# Table of band gaps for crystals that contain sulfur

For 11 crystals that contain sulfur, I ran r2SCAN calculations in GPAW 26.7.0 and collected the band gaps in the table below. All geometries come from an earlier relaxation with PBE+D3(BJ). The mean atomic mass is not a calculated result. It follows directly from the chemical formula.

```
crystal         structure  mean atomic mass (u)  band gap (eV)
W4SeS7                 Cm                    87          0.972
Mo2Te2SeS            P3m1                    93          0.477
Mo2TeS3              P3m1                    69          0.311
HfTeS                P3m1                   113          0.000
Bi4Sb4Te3Se3S6         Pm                   107          0.376
Al2SeS              P-3m1                    41          1.535
Cu2TeS               P4mm                    72          0.000
VMoSeS3              P3m1                    54          0.000
TaW3SeS7             P3m1                    86          0.000
Hf2TiS6              C2/m                    66          0.545
TaWS4               P-3m1                    82          0.000
```

Sorting by band gap does not put the mean atomic mass in any recognizable order.